Density, minimum direct gap and lattice parameter a across crystals of space group P-4m2 that contain arsenic

Here we have 10 crystals of space group P-4m2 that contain arsenic, and the table gives their density, minimum direct gap and lattice parameter a as we calculate them with PBE in the unnamed plane-wave code.

```
crystal   density (g/cm³)  minimum direct gap (eV)  a (Å)
B2SbAs               5.64                     0.92  3.563
AlBAs2               4.21                     0.73  3.680
Al2AsP               3.00                     1.49  3.974
Ga2AsP               4.58                     0.81  3.979
GaAlAs2              4.34                     0.86  4.059
Ga3AlAs4             4.70                     0.53  4.062
AlInAsP              4.14                     0.85  4.123
GaInAsP              4.82                     0.19  4.127
AlInAs2              4.60                     0.48  4.202
Al2SbAs              3.90                     0.69  4.226
```

Of all these crystals, B2SbAs shows the smallest lattice parameter a at 3.563 Å, while Al2SbAs reaches 4.226 Å, the largest lattice parameter a here. Lattice parameter a and minimum direct gap tend to pull in opposite directions here: a larger lattice parameter a usually comes with a smaller minimum direct gap. One exception shows up with GaAlAs2 and AlBAs2: GaAlAs2 has the larger lattice parameter a (4.059 Å against 3.680 Å), and still its minimum direct gap is larger, 0.86 eV against 0.73 eV. The same thing happens with Al2SbAs and GaInAsP. Going from GaInAsP to Al2SbAs, the lattice parameter a rises from 4.127 Å to 4.226 Å, and still the minimum direct gap of Al2SbAs, at 0.69 eV, is larger than the 0.19 eV of GaInAsP. With PBE, volumes tend to come out a little too large, which makes the densities a little too low.